The table below lists the minimum optical phonon frequency and minimum direct gap of 8 crystals that contain caesium, all calculated with LDA in VASP.

| crystal | min. optical phonon at Γ (cm⁻¹) | minimum direct gap (eV) |
|---|---|---|
| CsBrF (I4/mmm) | 32 | 2.60 |
| CsICl2 (R-3m) | 54 | 2.39 |
| CsSnF3 (cubic perovskite) | -169 | 1.05 |
| CsPbF3 (cubic perovskite) | -80 | 2.28 |
| CsBa2PCl2 (P-6m2) | 38 | 1.20 |
| CsKO (half-Heusler) | 132 | 2.45 |
| CsCdF3 (cubic perovskite) | 83 | 4.56 |
| Cs2Zn3SeN2 (P6/mmm) | -48 | 0.60 |

The highest minimum optical phonon frequency belongs to CsKO (132 cm⁻¹), the lowest to CsSnF3 (-169 cm⁻¹). There is a rough trend. A larger minimum direct gap usually comes with a higher minimum optical phonon frequency. Compare CsBrF and CsICl2: CsBrF has a minimum direct gap of 2.60 eV and CsICl2 one of 2.39 eV, so CsBrF has the larger minimum direct gap. Its minimum optical phonon frequency is lower, though: 32 cm⁻¹ for CsBrF, 54 cm⁻¹ for CsICl2.

Heads-up on the table: negative phonon frequencies here mean imaginary ones. A structure that has them is not stable in this form.